Change in volume per atom and distance to the site's neighbours of point defects in crystals that contain boron

This table reports calculated change in volume per atom and distance to the site's neighbours for 11 point defects in crystals that contain boron. The calculations used PBE in the unnamed plane-wave code.

\begin{tabular}{lrrrr}
\hline
crystal & crystal structure & defect & change in volume (\%) & mean distance to neighbours (Å) \\
\hline
AlGaInBSb4 & Cm & Ge-doped, cell of 32 atoms & 0.479 & 2.76 \\
B2Te5 & I4/m & 25\% Zn & 0.272 & 2.62 \\
InB3Sb2P2 & R3m & Mg-doped, cell of 32 atoms & -1.331 & 2.41 \\
AlGaW2B2 & Amm2 & Zn-doped, cell of 30 atoms & 0.030 & 2.33 \\
NiB & Cmcm & 25\% Cu & 3.054 & 2.21 \\
GaB5As6 & Cm & Se-doped, cell of 36 atoms & 0.344 & 2.16 \\
FeNiB2 & Pmn2\_1 & 12.5\% Mn & 0.710 & 2.13 \\
AlGaB4N6 & Cm & Pb-doped, cell of 72 atoms & 3.183 & 2.11 \\
BP & zinc blende & Be-doped, cell of 54 atoms & 0.883 & 2.04 \\
Al3BN4 & Cmc2\_1 & Si-doped, cell of 64 atoms & 1.365 & 1.78 \\
GaBO3 & R-3c & Si-doped, cell of 40 atoms & 3.400 & 1.67 \\
\hline
\end{tabular}

In most cases, the change in volume per atom is smaller where the distance to the site's neighbours is larger. Ge-doped AlGaInBSb4 and Zn-doped AlGaW2B2 depart from this tendency. Ge-doped AlGaInBSb4 has the larger distance to the site's neighbours (2.76 Å against 2.33 Å), yet its change in volume per atom (0.479 %) is larger than that of Zn-doped AlGaW2B2 (0.030 %). The distance to the site's neighbours ranges from 1.67 Å for Si-doped GaBO3 to 2.76 Å for Ge-doped AlGaInBSb4.